Table of Poisson's ratio, elastic constant C44 and volume per atom for crystals that contain lithium

Below you'll find 8 crystals that contain lithium with their Poisson's ratio, elastic constant C44 and volume per atom. These are calculated values. The method was r2SCAN+D3(BJ), run in GPAW 26.7.0.

| crystal | structure | Poisson's ratio | C44 (GPa) | volume per atom (Å³) |
|---|---|---|---|---|
| LiZnAs | half-Heusler | 0.1934 | 54.40 | 16.78 |
| Li3Ag | Fm-3m | 0.3693 | 21.19 | 16.07 |
| Li2S | antifluorite | 0.1753 | 37.54 | 15.09 |
| LiZnP | half-Heusler | 0.1769 | 65.22 | 15.12 |
| Li3P | Fm-3m | 0.1555 | 73.96 | 12.68 |
| LiInS2 | I-42d | 0.3187 | 27.89 | 22.40 |
| Li3Ge | Fm-3m | 0.1999 | 49.09 | 14.49 |
| LiMg2Ag | Heusler | 0.2501 | 48.85 | 17.82 |

Crystals with a higher Poisson's ratio mostly have a larger volume per atom as well. It is a tendency, not a strict rule. Li3Ag and LiMg2Ag go against this. Li3Ag has the higher Poisson's ratio, 0.3693 against 0.2501. Yet its volume per atom is smaller, 16.07 Å³ against 17.82 Å³. The volume per atom of LiInS2 is the largest here, 22.40 Å³. The volume per atom of Li3P is the smallest, 12.68 Å³.